## Point defects in crystals that contain tungsten: substitution energy and distance to the site's neighbours

We compute the substitution energy and distance to the site's neighbours of 9 point defects in crystals that contain tungsten with PBEsol, using VASP, and collect the results in the table.

| crystal | crystal structure | defect | substitution energy (eV) | mean distance to neighbours (Å) |
|---|---|---|---|---|
| WMoC2 | Pmm2 | N-doped, cell of 32 atoms | −1.41 | 2.1888 |
| TiWCS | P-6m2 | Mo-doped, cell of 32 atoms | −0.54 | 2.1258 |
| WMoO6 | P4/nmm | Nb-doped, cell of 32 atoms | −0.01 | 1.9250 |
| WO3 | P4/ncc | Bi-doped, cell of 32 atoms | 7.88 | 2.0608 |
| MnWO4 | P2/c | Mo-doped, cell of 24 atoms | 0.55 | 1.9584 |
| HfWO4 | Cmmm | Nb-doped, cell of 24 atoms | −2.86 | 2.0614 |
| Hf3Al2WC2 | P3m1 | P-doped, cell of 32 atoms | 0.96 | 2.3844 |
| WSi2 | I4/mmm | Ti-doped, +2% biaxial strain in the (001) plane, cell of 27 atoms | −0.43 | 2.6364 |
| WB2 | P6_3/mmc | Cr-doped, cell of 48 atoms | −0.14 | 2.2898 |

The distance to the site's neighbours ranges from 1.9250 Å for Nb-doped WMoO6 to 2.6364 Å for Ti-doped WSi2. In this table, the substitution energy and the distance to the site's neighbours show no clear relation. Averaged over the 4 crystals that contain oxygen, the distance to the site's neighbours comes to 2.0014 Å, against 2.3250 Å for the rest.